This section reports the degree of spin polarisation near the Fermi level, maximum atomic spin moment and mean nearest-neighbour distance of 16 crystals that contain vanadium. The values were computed at the PBEsol level using SIESTA 5.4.2.

| crystal | structure | degree of spin polarisation (%) | max. spin moment of an atom (μB) | mean nearest-neighbour distance (Å) |
|---|---|---|---|---|
| V6GaPb | Pm-3 | 22.15 | 0.2 | 2.3723 |
| HfVSiC | R3m | 0.59 | 0.4 | 2.2352 |
| V3CdN | Pm-3m | 6.93 | 0.4 | 2.1538 |
| MgVN2 | P6_3/mmc | 30.34 | 0.5 | 2.0668 |
| VNi2Sn | Heusler | 47.29 | 0.8 | 2.5931 |
| VNi2PtSi4 | Pm | 0.06 | 0.8 | 2.3173 |
| V2NiPt3Si2 | Pm | 6.61 | 0.8 | 2.3919 |
| TiVO4 | Cmmm | 98.94 | 0.9 | 1.9205 |
| VPtSi | half-Heusler | 97.88 | 1.0 | 2.5005 |
| VGaSe4 | Cmmm | 50.61 | 1.1 | 2.4815 |
| VAl2Ge | P4/mmm | 3.37 | 1.3 | 2.7181 |
| VAlSe2O2 | Cmmm | 66.80 | 1.5 | 2.0597 |
| LaV2BiO6 | R32 | 91.77 | 1.6 | 2.0621 |
| VAlN2 | P-4m2 | 53.44 | 1.6 | 1.9145 |
| VBO3 | R-3c | 100.00 | 1.9 | 1.5143 |
| VHI | P6_3/mmc | 100.00 | 2.7 | 2.0774 |

The maximum atomic spin moment ranges from 0.2 μB for V6GaPb to 2.7 μB for VHI. Crystals with a larger maximum atomic spin moment tend to have a higher degree of spin polarisation near the Fermi level as well. The tendency does not hold for VNi2PtSi4 and V6GaPb: VNi2PtSi4 has the larger maximum atomic spin moment, 0.8 μB against 0.2 μB, but a lower degree of spin polarisation near the Fermi level, 0.06 % against 22.15 %.